**Band gap, electron affinity and ionisation energy of films that contain selenium**

We calculated band gap, electron affinity and ionisation energy for 15 films that contain selenium with r2SCAN, running VASP 6.6.1. The values follow. The structures used here had been relaxed with LDA.

| crystal | crystal structure | film | band gap (eV) | electron affinity (eV) | ionisation energy (eV) |
|---|---|---|---|---|---|
| Mg2SeS(11-20) | R3m | 6.1 Å | 3.45 | 2.77 | 6.2 |
| MgZnSe2(11-20) | R3m | 8.1 Å | 2.96 | 3.25 | 6.2 |
| K2Se(111) | antifluorite | 17.2 Å | 2.63 | 0.85 | 3.5 |
| BiSeI(010) | Pnma | 8.4 Å | 2.00 | 4.09 | 6.1 |
| LiBSe2(11-20) | P3m1 | 8.8 Å | 1.58 | 3.06 | 4.6 |
| Pb3TeSeS(11-20) | P3m1 | 8.6 Å | 1.29 | 3.51 | 4.8 |
| Bi2Se3(100) | Pnma | 17.5 Å | 1.17 | 4.23 | 5.4 |
| Hg2TeSe(11-20) | P3m1 | 8.8 Å | 1.07 | 4.27 | 5.3 |
| Pb5SeS4(110) | I4/mmm | 8.8 Å | 1.03 | 3.35 | 4.4 |
| GaTlSe2(100) | I4/mcm | 11.7 Å | 0.91 | 4.81 | 5.7 |
| Ge2Sb2Se5(010) | Cm | 11.2 Å | 0.61 | 3.92 | 4.5 |
| SnPb2TeSe2(110) | I4/mmm | 9.2 Å | 0.39 | 3.60 | 4.0 |
| Sc2GeTe3Se(010) | Imm2 | 8.6 Å | 0.33 | 4.07 | 4.4 |
| PbSe(110) | rock salt | 19.2 Å | 0.33 | 4.10 | 4.4 |
| PdPtSe2S2(010) | P2_1/c | 5.6 Å | 0.31 | 4.94 | 5.2 |

Electron affinity ranges from 0.85 eV for K2Se(111) to 4.94 eV for PdPtSe2S2(010). Crystals with a larger electron affinity mostly have a smaller band gap.

An exception is BiSeI(010). Its electron affinity, 4.09 eV, is larger than that of Pb5SeS4(110), 3.35 eV, but its band gap, 2.00 eV, is larger than the 1.03 eV of Pb5SeS4(110). BiSeI(010) and PbSe(110) have nearly the same electron affinity, 4.09 eV and 4.10 eV, but clearly different band gaps, 2.00 eV and 0.33 eV.